Using the unnamed code with r2SCAN, the change in volume per atom, substitution energy and distance to the site's neighbours were calculated for 12 gold-doped crystals, and the results are collected below.

\begin{tabular}{lrrrrr}
\hline
crystal & crystal structure & defect & change in volume (\%) & substitution energy (eV) & mean distance to neighbours (Å) \\
\hline
LiNbO3 & R3c & Au-doped, cell of 40 atoms & 3.17 & 5.74 & 2.551 \\
CoSi & P2\_13 & Au-doped, cell of 32 atoms & 3.16 & 3.05 & 2.620 \\
Co3NiSi4 & R3 & Au-doped, cell of 32 atoms & 2.79 & 3.12 & 2.620 \\
SiC & zinc blende & Au-doped, cell of 54 atoms & 1.50 & 6.35 & 2.121 \\
AlRu & CsCl type & Au-doped, cell of 32 atoms & 1.21 & 2.97 & 2.615 \\
Ru & hcp & Au-doped, cell of 36 atoms & 0.71 & 1.20 & 2.730 \\
Pd & fcc & Au-doped, cell of 27 atoms & 0.62 & -0.22 & 2.779 \\
CuPd & CsCl type & Au-doped, cell of 32 atoms & 0.51 & -0.16 & 2.609 \\
VPt3 & I4/mmm & Au-doped, cell of 32 atoms & 0.48 & 0.48 & 2.783 \\
MgZn2Hg2Te5 & I-4m2 & Au-doped, cell of 50 atoms & -0.58 & 2.65 & 2.739 \\
SrCd2AsP & P4mm & Au-doped, cell of 30 atoms & -0.72 & 0.58 & 3.077 \\
In & I4/mmm & Au-doped, cell of 32 atoms & -1.22 & -0.05 & 3.233 \\
\hline
\end{tabular}

Among the crystals listed, Au-doped In has the largest distance to the site's neighbours (3.233 Å) and Au-doped SiC the smallest (2.121 Å). Change in volume per atom and distance to the site's neighbours broadly run against each other in this set, with a larger change in volume per atom usually matched by a smaller distance to the site's neighbours. Au-doped CoSi and Au-doped CuPd run against this tendency. The change in volume per atom of Au-doped CoSi is larger (3.16 % against 0.51 %), yet its distance to the site's neighbours is larger (2.620 Å against 2.609 Å). The 3 crystals that contain silicon have a mean distance to the site's neighbours of 2.454 Å, compared with 2.791 Å for the rest. The defects considered are neutral. Their energies are given for exchange of atoms with the pure elements.